For 7 crystals of four elements, the maximum atomic spin moment and density of states near the Fermi level were calculated with r2SCAN+rVV10. The calculations were done in VASP. The table shows the results. The atomic positions and cells were relaxed with rev-vdW-DF2 beforehand. The mean atomic mass column was not calculated. It comes from the formula of each crystal.

```
crystal     structure  max. spin moment of an atom (μB)  DOS within 0.2 eV of the Fermi level (states/eV per atom)  mean atomic mass (u)
Fe2SeSO         P-6m2                             3.931                                                      0.857                    48
Cr2TeCl2O        Pmm2                             3.724                                                      0.491                    53
MnGeSeS        Pmn2_1                             4.455                                                      0.033                    60
VReSe2S2        P-6m2                             0.959                                                      0.426                    77
FeNiTeSe         Pmm2                             2.905                                                      0.961                    80
TiPtTe2Se2      P-3m1                             0.309                                                      0.476                   109
Mo2GePbTe6         R3                             2.288                                                      0.419                   124
```

The largest maximum atomic spin moment in the table belongs to MnGeSeS (4.455 μB). The smallest maximum atomic spin moment belongs to TiPtTe2Se2 (0.309 μB). In most cases, a larger maximum atomic spin moment goes with a lower mean atomic mass. Comparing MnGeSeS and Fe2SeSO shows an exception. The maximum atomic spin moment is larger for MnGeSeS (4.455 μB) than for Fe2SeSO (3.931 μB). The mean atomic mass, however, is higher for MnGeSeS (60 u) than for Fe2SeSO (48 u).